Table of Poisson's ratio, transverse speed of sound and basal-plane phonon-limited resistivity at 300 K for crystals that contain titanium

The table lists the calculated Poisson's ratio, transverse speed of sound and basal-plane phonon-limited resistivity at 300 K of 14 crystals that contain titanium, obtained with PBEsol in the unnamed plane-wave code.

```
crystal            Poisson's ratio  transverse speed of sound (km/s)  basal-plane phonon-limited resistivity at 300 K (μΩ cm)
TiAlAg (I4mm)                0.282                              3.14                                                     13.8
TiCuMo (P4/nmm)              0.302                              3.26                                                     10.8
TiAlWMo (P4mm)               0.285                              3.18                                                     21.8
TiAl2Ru3 (P-3m1)             0.286                              3.68                                                     14.1
Ti2GaCu (P4/mmm)             0.308                              3.02                                                     22.5
TiAl (NiAs type)             0.323                              3.42                                                     32.2
TiAlMo2 (P4/mmm)             0.303                              3.27                                                     46.4
TiMoN (I-4m2)                0.283                              4.03                                                     48.6
Ti2GaMo (P4/mmm)             0.324                              2.95                                                     21.0
Ti2N (rutile)                0.258                              5.01                                                     32.3
TiMo3N4 (P-6m2)              0.233                              5.23                                                     26.5
TiGa (P4/mmm)                0.254                              3.43                                                     12.8
TiMo2 (CdI2 type)            0.349                              2.89                                                     14.9
TiAg3 (P4/mmm)               0.369                              1.94                                                     19.2
```

TiAg3 has the highest Poisson's ratio in the table, at 0.369, and TiMo3N4 the lowest, at 0.233. Poisson's ratio and transverse speed of sound tend to move in opposite directions, a higher Poisson's ratio mostly going with a lower transverse speed of sound.

The tendency does not hold for TiAl and TiAlAg: the Poisson's ratio of TiAl is higher (0.323 against 0.282), while its transverse speed of sound is higher (3.42 km/s against 3.14 km/s). TiAlMo2 and TiAlWMo also depart from the tendency: TiAlMo2 has the higher Poisson's ratio (0.303 against 0.285), yet its transverse speed of sound is higher (3.27 km/s against 3.18 km/s). The Poisson's ratio of Ti2N (0.258) is close to that of TiGa (0.254), while the transverse speed of sound is 5.01 km/s and 3.43 km/s respectively.